# Results for nickel-doped crystals: maximum gap near the Fermi level and substitution energy

Each of the 17 nickel-doped crystals in the table has been treated with r2SCAN in VASP, and the maximum gap near the Fermi level and substitution energy given there are the results of these calculations.

```
crystal    crystal structure                      defect  max. gap near the Fermi level (eV)  substitution energy (eV)
Li6BrClO2             P4/mmm  Ni-doped, cell of 30 atoms                                1.24                      3.08
LiZnP           half-Heusler  Ni-doped, cell of 48 atoms                                1.25                      2.30
ZrO2                  P2_1/c  Ni-doped, cell of 24 atoms                                2.65                     10.47
ScPtSb          half-Heusler  Ni-doped, cell of 24 atoms                                0.57                      1.11
PbS                rock salt  Ni-doped, cell of 32 atoms                                0.40                      1.50
Ba2HfTiO6               Amm2  Ni-doped, cell of 40 atoms                                1.61                      8.82
Ga4CdO7                 C2/c  Ni-doped, cell of 24 atoms                                1.38                      3.48
BaSrTi2O6               Amm2  Ni-doped, cell of 40 atoms                                0.82                      8.58
MgGeAs2                I-42d  Ni-doped, cell of 32 atoms                                0.72                      1.70
Ge3N4                 P6_3/m  Ni-doped, cell of 42 atoms                                0.99                      3.65
MgZnO2                  P3m1  Ni-doped, cell of 36 atoms                                1.46                      2.17
ZnAlInO4                Imma  Ni-doped, cell of 28 atoms                                0.59                      1.40
CdSiP2                 I-42d  Ni-doped, cell of 40 atoms                                0.97                      0.95
GeO2                  P3_121  Ni-doped, cell of 27 atoms                                1.48                      4.96
SnS                     Pnma  Ni-doped, cell of 32 atoms                                0.56                      1.01
SrTiO3      cubic perovskite  Ni-doped, cell of 35 atoms                                1.29                      8.21
GaInO3              P6_3/mmc  Ni-doped, cell of 40 atoms                                0.67                      3.72
```

At the upper end of the maximum gap near the Fermi level values stands Ni-doped ZrO2 with 2.65 eV. The lower end is held by Ni-doped PbS, with 0.40 eV. Where the substitution energy is higher, the maximum gap near the Fermi level is usually larger too.

Counter to this trend, the substitution energy of Ni-doped BaSrTi2O6 (8.58 eV) is higher than that of Ni-doped MgZnO2 (2.17 eV), and yet the maximum gap near the Fermi level of Ni-doped BaSrTi2O6 (0.82 eV) is smaller than that of Ni-doped MgZnO2 (1.46 eV). The 10 crystals that contain oxygen have a mean maximum gap near the Fermi level of 1.32 eV, compared with 0.78 eV for the rest.

Defect energies in this section are for neutral defects, with atoms exchanged with the pure elements.